Listed are 17 point defects in crystals that contain palladium and their distance to the site's neighbours and change in volume per atom. The calculations used EAM and were carried out in LAMMPS 22 Jul 2025.

```
crystal       crystal structure                                              defect  mean distance to neighbours (Å)  change in volume (%)
AuPd                       R-3m  12.5% Ag, +0.8% biaxial strain in the (0001) plane                             2.83                 -0.15
TaPd3                    I4/mmm                          Pt-doped, cell of 36 atoms                             2.81                  0.03
Pd                          fcc                                            12.5% Ag                             2.76                  1.48
PdPt                     P4/mmm    25% Fe, −0.75% biaxial strain in the (001) plane                             2.73                 -2.86
Fe3Ni4Pd4Pt                  Pm                                            12.5% Ag                             2.69                  0.79
FePd                       R-3m                          Pt-doped, cell of 32 atoms                             2.68                  0.49
Co4PdPt3                   Pmmm                                            16.7% Al                             2.65                  0.62
NiPd                       R-3m                                            12.5% Co                             2.65                 -0.01
Ni4PdPt2                    R3m                                            6.25% Al                             2.65                  1.35
Fe3Co5Pd2                  P3m1                                            11.1% Al                             2.64                  1.39
CuPd                  CsCl type                                            12.5% Pt                             2.63                  0.62
Ni3Pd                Cu3Au type                                            16.7% Au                             2.63                  6.96
Cu3Pd                    P4/mmm       25% Au, −2% biaxial strain in the (001) plane                             2.62                  0.73
Fe3Ni4Pd3Pt2               P2/m                                            12.5% Cu                             2.61                  0.20
Co2Pd                      Immm                                              25% Ni                             2.61                 -0.31
Fe3NiPdPt                  Amm2                          Co-doped, cell of 36 atoms                             2.60                 -0.11
Fe2NiPd                  P4/mmm                                            12.5% Co                             2.60                  0.05
```

Sorted by change in volume per atom, the crystals show no orderly pattern in their distances to the site's neighbours.